Listed here are 16 crystals of three elements with their mean nearest-neighbour distance, longitudinal speed of sound, bulk modulus and transverse speed of sound. These are calculated values, obtained with PET-MAD-S 1.6 in UPET 0.3.1, not measurements.

```
crystal   structure  mean nearest-neighbour distance (Å)  longitudinal speed of sound (km/s)  bulk modulus (GPa)  transverse speed of sound (km/s)
LiPSe2           Cc                                 2.37                                3.35                21.3                              2.03
Hf2TiN2        P2/m                                 2.19                                5.49               185.2                              3.17
Ga2InN3        Immm                                 2.11                                6.98               223.5                              3.88
ZnSnTe2      P4/mmm                                 3.03                                3.57                47.0                              2.05
CaCdF4         Pmmn                                 2.33                                5.43                97.3                              2.63
YAlN2         P-4m2                                 2.03                                6.86               145.6                              3.12
ScInN2       Pna2_1                                 2.12                                6.15               133.1                              3.03
Cd2P2O7        C2/m                                 1.66                                6.05               118.0                              3.02
WMoC       P2_12_12                                 2.10                                5.84               293.9                              2.94
Zr2HfN3      P2_1/m                                 2.26                                6.44               211.3                              3.75
TaNb5Bi6         Cm                                 2.87                                4.26               122.7                              2.36
Nb6InPb        Pm-3                                 2.72                                4.66               139.6                              2.32
GePb6C5          R3                                 2.35                                3.70                70.5                              2.12
SiSn2Pb        P3m1                                 2.69                                3.35                43.5                              1.73
In2SbP         P3m1                                 2.63                                3.96                51.5                              2.11
AlBN2         P-4m2                                 1.69                               12.41               269.7                              7.48
```

The highest bulk modulus in the table belongs to WMoC (293.9 GPa). The lowest bulk modulus belongs to LiPSe2 (21.3 GPa). Broadly, the bulk modulus follows the transverse speed of sound: a higher transverse speed of sound mostly goes with a higher bulk modulus. One exception is Hf2TiN2. Its transverse speed of sound is higher than that of WMoC (3.17 km/s against 2.94 km/s), yet its bulk modulus is lower (185.2 GPa against 293.9 GPa). Cd2P2O7 and Nb6InPb likewise go against the tendency. Of the two, Cd2P2O7 has the higher transverse speed of sound (3.02 km/s, compared with 2.32 km/s for Nb6InPb), and still its bulk modulus of 118.0 GPa is lower than the 139.6 GPa of Nb6InPb. The 6 crystals that contain nitrogen have a mean bulk modulus of 194.7 GPa. For the others the mean is 100.5 GPa.